## Computed minimum direct gaps for crystals of two elements

We computed the minimum direct gaps of 9 crystals of two elements at the revTPSS level in VASP, and the table gathers the values. Structural relaxation was carried out separately, with PBE, ahead of these calculations. The mean atomic mass in the table is not a calculated quantity. It follows directly from the chemical formula.

| crystal | structure | minimum direct gap (eV) | mean atomic mass (u) |
|---|---|---|---|
| ZrO2 | P4_2/nmc | 4.2 | 41 |
| GeSe2 | Fdd2 | 1.8 | 77 |
| TiO2 | I4_1/amd | 2.5 | 27 |
| Rh2O3 | R-3c | 1.0 | 51 |
| WSe3 | P-42_1m | 1.0 | 105 |
| PbSe | rock salt | 0.5 | 143 |
| Si5Ge | P3m1 | 1.4 | 36 |
| Ge3N4 | Fd-3m | 1.9 | 39 |
| SiO2 | P4_12_12 | 5.9 | 20 |

Broadly, where the mean atomic mass is higher, the minimum direct gap is smaller. Compare ZrO2 and Si5Ge. ZrO2 has the higher mean atomic mass, 41 u against 36 u, yet the minimum direct gap of ZrO2, at 4.2 eV, is larger than the 1.4 eV of Si5Ge.

The minimum direct gap is largest for SiO2 (5.9 eV) and smallest for PbSe (0.5 eV). Averaged over the 4 crystals that contain oxygen, the minimum direct gap is 3.4 eV. For the remaining crystals it is 1.3 eV.